**Calculated density, volume per atom and formation energy for crystals of space group Amm2**

The following density, volume per atom and formation energy values were obtained from SevenNet calculations with SevenNet-0. The set comprised 10 crystals of space group Amm2. The mean atomic mass column was taken from the formula, not from the calculations.

| crystal | mean atomic mass (u) | density (g/cm³) | volume per atom (Å³) | formation energy (eV/atom) |
|---|---|---|---|---|
| Sr2YTaO6 | 54 | 5.75 | 15.620 | −3.0588 |
| BaPb3HF7 | 74 | 6.72 | 18.391 | −2.3539 |
| Nb4Cr4CN3 | 53 | 7.72 | 11.359 | −0.6880 |
| BaZr2PbO6 | 62 | 6.74 | 15.342 | −2.8593 |
| Fe3NiPdPt | 88 | 11.15 | 13.099 | −0.0471 |
| BaHf2PbO6 | 80 | 9.00 | 14.710 | −3.0142 |
| ZrHf3S8 | 74 | 5.96 | 20.495 | −1.3902 |
| ScBP2 | 29 | 3.13 | 15.611 | −0.4485 |
| BaTi2PbO6 | 54 | 6.70 | 13.297 | −2.7427 |
| Ti4Ga2FeCo5 | 57 | 7.26 | 12.986 | −0.4489 |

Crystals with a higher density generally had a smaller volume per atom. Against the tendency, BaPb3HF7 shows a higher density than ScBP2 (6.72 g/cm³ vs. 3.13 g/cm³), while its volume per atom is larger (18.391 Å³ vs. 15.611 Å³). BaPb3HF7 was the denser of the two even though its volume per atom was larger. Its atoms were heavier on average, 74 u against 29 u for ScBP2, and since density is mean atomic mass over volume per atom, this accounted for the difference. Similar density did not mean similar volume per atom here: BaPb3HF7 and BaTi2PbO6 had 6.72 g/cm³ and 6.70 g/cm³, but 18.391 Å³ and 13.297 Å³.